Listed below are density, mean nearest-neighbour distance and net spin moment per atom of 10 crystals of three elements. Every value was calculated with PBEsol+U using VASP.

| crystal | structure | density (g/cm³) | mean nearest-neighbour distance (Å) | net moment per atom (μB) |
|---|---|---|---|---|
| VAlS3 | R32 | 3.3 | 2.3933 | 0.400 |
| NaCrSe2 | R-3m | 4.7 | 2.6684 | 0.750 |
| SrMnO3 | P6_3/mmc | 5.1 | 2.0667 | 0.600 |
| MnCO3 | R-3c | 3.7 | 1.4729 | 1.000 |
| NiPtF6 | R-3 | 6.4 | 1.9528 | 0.250 |
| VAlSe3 | R32 | 5.1 | 2.5341 | 0.401 |
| Eu2TeS | P4/mmm | 6.3 | 3.1181 | 3.500 |
| CsNiCl3 | P6_3/mmc | 3.9 | 2.6190 | 0.400 |
| CaCoF4 | Cmmm | 3.6 | 2.0585 | 0.500 |
| MnPbO3 | P6_3/mmc | 8.2 | 2.0698 | 0.600 |

At the top of the range, Eu2TeS reaches a net spin moment per atom of 3.500 μB. At the bottom stands NiPtF6 with 0.250 μB. Across the table, the net spin moment per atom and the mean nearest-neighbour distance vary without a clear connection.